The table below gives the band gap, electron affinity and mean nearest-neighbour distance of 8 films that contain phosphorus, all calculated with PBE in the unnamed plane-wave code.

```
crystal,crystal structure,film,band gap (eV),electron affinity (eV),mean nearest-neighbour distance (Å)
Li3PSe2S2(100),P-42_1m,6.2 Å,2.449,3.457,2.2427
Al2AsP(11-20),R3m,4.0 Å,2.106,3.726,2.3478
Al4GaAs4P(11-20),R3m,4.0 Å,1.918,3.693,2.3855
Al6SbAs3P2(010),Cm,18.2 Å,1.293,3.822,2.4249
MgSiP2(110),I-42d,12.2 Å,1.177,4.272,2.3060
Ga4SbAs2P(010),Cm,8.2 Å,1.034,3.889,2.4464
GaInAsP(11-20),R3m,12.4 Å,0.946,4.120,2.4442
AlTlAsP(010),Pm,10.4 Å,0.873,4.300,2.4605
```

The mean nearest-neighbour distance is largest for AlTlAsP(010), at 2.4605 Å, and smallest for Li3PSe2S2(100), at 2.2427 Å. The table suggests that the band gap tends to be smaller in crystals whose mean nearest-neighbour distance is larger, at least as a rule. There are exceptions, such as Al4GaAs4P(11-20) compared with MgSiP2(110). The mean nearest-neighbour distance is larger for Al4GaAs4P(11-20), at 2.3855 Å rather than 2.3060 Å, and yet the band gap is larger, at 1.918 eV rather than 1.177 eV.